**Point defects in crystals that contain aluminium: outward shift of the neighbours and density of states near the Fermi level**

For 18 point defects in crystals that contain aluminium, the table gives the outward shift of the neighbours and density of states near the Fermi level that PBEsol calculations in GPAW 26.7.0 yield.

```
crystal,crystal structure,defect,mean outward shift of neighbours (Å),DOS within 0.4 eV of the Fermi level (states/eV per atom)
Al9Co7,Pm-3m,"Al-on-Co antisite (site 2 of 3), cell of 32 atoms",0.089,0.503
Al6CuPt,P4/mmm,"Al-on-Pt antisite, cell of 32 atoms",0.014,0.317
AlCo,CsCl type,"Co vacancy, cell of 31 atoms",-0.064,0.454
TaNb2Al9,Immm,"Nb vacancy, cell of 35 atoms",-0.030,0.224
Ti3Al8Mo,Amm2,"Ti-on-Al antisite (next to 8 Al, 2 Mo and 2 Ti), cell of 36 atoms",0.000,0.562
Al2GaAs3,C2/m,"As-on-Ga antisite, cell of 30 atoms",-0.003,0.415
AlIr3,Cu3Au type,"Ir-on-Al antisite, cell of 32 atoms",-0.015,0.842
LiAl,I4_1/amd,"Al-on-Li antisite, −0.75% biaxial strain in the (001) plane, cell of 32 atoms",0.013,0.224
Al2Cu,I4/mcm,"Cu vacancy, cell of 23 atoms",-0.053,0.364
Al3Cu3Ir2,P3m1,"Ir vacancy (next to 4 Al and 7 Cu), cell of 31 atoms",-0.092,0.396
AlFe3,Fm-3m,"Al-on-Fe antisite (next to 4 Al and 4 Fe), cell of 32 atoms",0.066,0.949
Ti3AlC,Pm-3m,"C vacancy, cell of 34 atoms",-0.055,0.755
HfAl3,I4/mmm,"Al vacancy (site 2 of 3), cell of 31 atoms",-0.030,0.312
Ti2NbAl12Mo,Pmmm,"Al-on-Ti antisite, cell of 32 atoms",0.031,0.338
NbAl6W,C2/m,"Al vacancy (next to 8 Al, 2 Nb and 2 W), cell of 23 atoms",-0.034,0.206
Al2Pt,antifluorite,"Al-on-Pt antisite, cell of 48 atoms",0.096,0.368
YAl2Ge2,P-3m1,"Al vacancy, cell of 29 atoms",-0.008,0.250
Ba3Al2Si2,Immm,"Si vacancy, cell of 34 atoms",0.038,0.613
```

The data give no clear link between the density of states near the Fermi level and the outward shift of the neighbours. The 3 crystals that contain copper have a mean outward shift of the neighbours of -0.044 Å, the others a mean of 0.006 Å. The smallest outward shift of the neighbours belongs to the Ir vacancy in Al3Cu3Ir2 (-0.092 Å), the largest outward shift of the neighbours to the Al-on-Pt antisite in Al2Pt (0.096 Å).